## Calculated minimum direct gap and effective hole mass for crystals of space group Cm

The minimum direct gap and effective hole mass of 7 crystals of space group Cm follow. They were calculated with VASP, using PBE+D3(BJ).

```
crystal,minimum direct gap (eV),hole mass (mₑ)
In4Te2SeS,0.3,0.131
Ga4Te2SeS,0.5,0.226
Ga5InTe5Se,0.5,0.332
Al4Te2SeS,1.2,0.391
Hf3SeS5,0.8,0.569
NbReWS6,1.0,0.724
WMo3Se4S4,1.3,0.827
```

Of all entries, WMo3Se4S4 has the largest minimum direct gap: 1.3 eV. At the other end is In4Te2SeS, with 0.3 eV. In most cases a larger minimum direct gap goes with a larger effective hole mass. This is a tendency, not a law.

An exception: Al4Te2SeS has a larger minimum direct gap than Hf3SeS5 (1.2 eV against 0.8 eV). Its effective hole mass is smaller all the same (0.391 mₑ against 0.569 mₑ). One element moves down its group in the series Al4Te2SeS 1.2 eV, Ga4Te2SeS 0.5 eV, In4Te2SeS 0.3 eV. The minimum direct gap decreases at every step.

Not every crystal here has been made. Calculations of this kind cannot tell which ones can be.